We calculated density and formation energy for 9 crystals that contain copper with PBEsol, using SIESTA. The table gives the results.

| crystal | structure | density (g/cm³) | formation energy (eV/atom) |
|---|---|---|---|
| Cu7Ag2Pt3 | P-4m2 | 13.03 | -0.04 |
| CuAuSn2 | P3m1 | 10.06 | -0.08 |
| GaCu3Ag3Sb | R3m | 9.21 | 0.13 |
| CuPdSn2 | P-3m1 | 8.82 | -0.24 |
| ZnCuO2 | P4/mmm | 7.14 | -1.14 |
| TiNbAl4CuRu | P-4m2 | 5.78 | -0.30 |
| Al3CuAg | Cm | 5.55 | -0.06 |
| Rb2CuPbBr6 | Fm-3m | 4.72 | -1.26 |
| TiCuS2 | R-3m | 4.18 | -0.95 |

Where the formation energy is higher, the density is mostly higher as well. An exception: the formation energy of Al3CuAg is higher than that of CuPdSn2 (-0.06 eV/atom against -0.24 eV/atom), whereas its density is lower (5.55 g/cm³ against 8.82 g/cm³). The 3 crystals that contain silver have a mean density of 9.26 g/cm³, the others one of 6.78 g/cm³. Of the crystals listed, Cu7Ag2Pt3 has the highest density (13.03 g/cm³) and TiCuS2 the lowest density (4.18 g/cm³). The calculations do not establish that these crystals can all be made. Some have never existed outside of paper.